### Crystals of space group R-3m: maximum zone-centre phonon frequency without LO shift, basal-plane thermal expansion coefficient at 300 K, Grüneisen parameter and heat capacity at 300 K

Listed here are 9 crystals of space group R-3m with their maximum zone-centre phonon frequency without LO shift, basal-plane thermal expansion coefficient at 300 K, Grüneisen parameter and heat capacity at 300 K, as calculated with PET-OMAD-S in UPET 0.3.1.

```
crystal  max. phonon at Γ, no LO shift (cm⁻¹)  basal-plane thermal expansion coefficient at 300 K (×10⁻⁶/K)  Grüneisen parameter at 300 K  isobaric heat capacity at 300 K (J/(K·mol of atoms))
Sr2PI                                  216.75                                                            13                           1.6                                                  24.8
Sr2IN                                  317.45                                                            21                           1.3                                                  24.0
Al2AsP                                 321.91                                                            31                           1.5                                                  23.4
Li3Al2                                 381.13                                                            22                           1.2                                                  22.2
RbTlO2                                 408.76                                                            16                           1.7                                                  23.1
KYO2                                   464.27                                                             7                           1.6                                                  22.0
GaInN2                                 531.75                                                            17                           2.5                                                  21.6
NaHF2                                 1715.22                                                            49                           1.2                                                  17.8
CdCN2                                 2031.06                                                             8                           1.1                                                  17.9
```

Where one crystal has a higher heat capacity at 300 K than another, its maximum zone-centre phonon frequency without LO shift is usually lower. The maximum zone-centre phonon frequency without LO shift of RbTlO2 is higher than that of Li3Al2 (408.76 cm⁻¹ against 381.13 cm⁻¹), even though RbTlO2 has the higher heat capacity at 300 K (23.1 J/(K·mol of atoms) against 22.2 J/(K·mol of atoms)). I find the highest maximum zone-centre phonon frequency without LO shift for CdCN2 and the lowest for Sr2PI, at 2031.06 cm⁻¹ and 216.75 cm⁻¹ respectively.